### Calculated density and density of states near the Fermi level of crystals of space group Amm2 that contain nitrogen

The table below lists the density and density of states near the Fermi level of 11 crystals of space group Amm2 that contain nitrogen, all calculated with PBEsol in Quantum ESPRESSO 7.5.

| crystal | density (g/cm³) | DOS within 0.2 eV of the Fermi level (states/eV per atom) |
|---|---|---|
| ZrTiW2N2 | 11.450 | 0.667 |
| ZrW2MoN2 | 12.443 | 0.613 |
| ZrNbW2N2 | 12.081 | 0.605 |
| HfTi3N2 | 7.567 | 0.474 |
| VW2CN2 | 13.179 | 0.341 |
| TaW2CN2 | 15.728 | 0.331 |
| Ta2NbCN2 | 11.968 | 0.230 |
| TiNbMoN3 | 7.743 | 0.126 |
| Al4As3N | 3.764 | 0.124 |
| Al4PN3 | 2.973 | 0.071 |
| Ta4NbN5 | 13.851 | 0.045 |

The highest density of states near the Fermi level in the table belongs to ZrTiW2N2 (0.667 states/eV per atom), while Ta4NbN5 has the lowest (0.045 states/eV per atom). The density of states near the Fermi level does not follow the density in any evident way here.

The mean density of states near the Fermi level is 0.628 states/eV per atom among the 3 crystals that contain zirconium and 0.218 states/eV per atom among those that do not. Little separates ZrNbW2N2 and Ta2NbCN2 in density (12.081 g/cm³ and 11.968 g/cm³), but their density of states near the Fermi level clearly differs, at 0.605 states/eV per atom and 0.230 states/eV per atom respectively.